Calculation of change in volume per atom and maximum gap near the Fermi level for silicon-doped crystals

This table contains 11 silicon-doped crystals. Their change in volume per atom and maximum gap near the Fermi level were computed in VASP 6.6.1 with r2SCAN.

| crystal | crystal structure | defect | change in volume (%) | max. gap near the Fermi level (eV) |
|---|---|---|---|---|
| ZnS | zinc blende | Si-doped, cell of 32 atoms | 1.2 | 1.58 |
| AlGa2InAs4 | Pm | Si-doped, cell of 32 atoms | 0.6 | 0.55 |
| Li4Zn4As3P | P-43m | Si-doped, cell of 24 atoms | -0.6 | 0.97 |
| ZnCu2GeS4 | I-4 | Si-doped, cell of 32 atoms | -0.8 | 1.19 |
| BSb | zinc blende | Si-doped, cell of 32 atoms | 2.7 | 0.51 |
| Al3Ga2Sb5 | R3m | Si-doped, cell of 30 atoms | 0.4 | 0.46 |
| AlGaB4N6 | Pm | Si-doped, cell of 24 atoms | 4.1 | 1.14 |
| BiVO4 | I4_1/amd | Si-doped, cell of 36 atoms | -1.4 | 1.74 |
| Sc3AlN4 | I4/mmm | Si-doped, cell of 32 atoms | 0.9 | 1.03 |
| Ga3In3As5P | Pmm2 | Si-doped, cell of 24 atoms | -1.1 | 0.23 |
| Ga5InN6 | P3m1 | Si-doped, cell of 36 atoms | -0.4 | 0.69 |

The maximum gap near the Fermi level does not follow the change in volume per atom in any clear way here. The change in volume per atom ranges from -1.4 % for Si-doped BiVO4 to 4.1 % for Si-doped AlGaB4N6. Among the crystals, 4 contain aluminium. Their mean change in volume per atom is 1.5 %, against -0.1 % for the remainder.